# Calculated band gap and mean nearest-neighbour distance for crystals of three elements

This entry gives band gap and mean nearest-neighbour distance for 12 crystals of three elements. The values come from PBE calculations in VASP 6.6.1. The mean atomic mass is not a calculated result. It follows from the formula.

| crystal | band gap (eV) | mean nearest-neighbour distance (Å) | mean atomic mass (u) |
|---|---|---|---|
| Ta6PdPt (P4/mmm) | 0.000 | 2.829 | 173.4 |
| Ga2InP3 (Cm) | 0.766 | 2.413 | 57.9 |
| LaCo2Si2 (I4/mmm) | 0.000 | 2.464 | 62.6 |
| SiSn3O8 (C2/m) | 1.019 | 1.921 | 42.7 |
| HfSi2N4 (I-42d) | 2.955 | 1.795 | 41.5 |
| KLaAl8 (C2/m) | 0.000 | 2.786 | 39.4 |
| Co3RhSi4 (R3) | 0.000 | 2.341 | 49.0 |
| Zr3TiO8 (I-42m) | 3.358 | 1.991 | 37.5 |
| Li2Si2O5 (Ccc2) | 5.194 | 1.695 | 16.7 |
| AlGa3O6 (R-3) | 2.997 | 1.924 | 33.2 |
| SiGe2Pb (Pmm2) | 0.000 | 2.551 | 95.1 |
| AuSbO4 (C2/c) | 1.868 | 1.984 | 63.8 |

The 5 crystals that contain oxygen have a mean band gap of 2.887 eV. The others have a mean band gap of 0.532 eV. Mean nearest-neighbour distance and band gap tend to move in opposite directions. Where the mean nearest-neighbour distance is larger, the band gap is mostly smaller. Zr3TiO8 goes against this: its mean nearest-neighbour distance is larger than that of SiSn3O8 (1.991 Å against 1.921 Å), yet its band gap is larger (3.358 eV against 1.019 eV).